Ionisation energy and energy above the bulk of sheets that contain sulfur, calculated

This memo covers 6 sheets that contain sulfur. For each, ionisation energy and energy above the bulk were calculated with vdW-DF-C09, using SIESTA.

| crystal | form | ionisation energy (eV) | energy above the bulk (J/m²) |
|---|---|---|---|
| GeS | 3 layers | 4.85 | 0.674 |
| Sn3Se2S4 | single layer | 6.34 | 0.361 |
| Al2Ge2S5 | single layer | 5.39 | 0.426 |
| ZrHf2S6 | single layer | 6.28 | 0.466 |
| InS | 4 layers | 5.87 | 0.390 |
| GaS | 2 layers | 5.83 | 0.395 |

Crystals with a higher ionisation energy mostly have a lower energy above the bulk. ZrHf2S6 and GaS go against this. ZrHf2S6 has the higher ionisation energy (6.28 eV against 5.83 eV), yet its energy above the bulk is higher: 0.466 J/m² against 0.395 J/m². The energy above the bulk ranges from 0.361 J/m² for Sn3Se2S4 to 0.674 J/m² for GeS.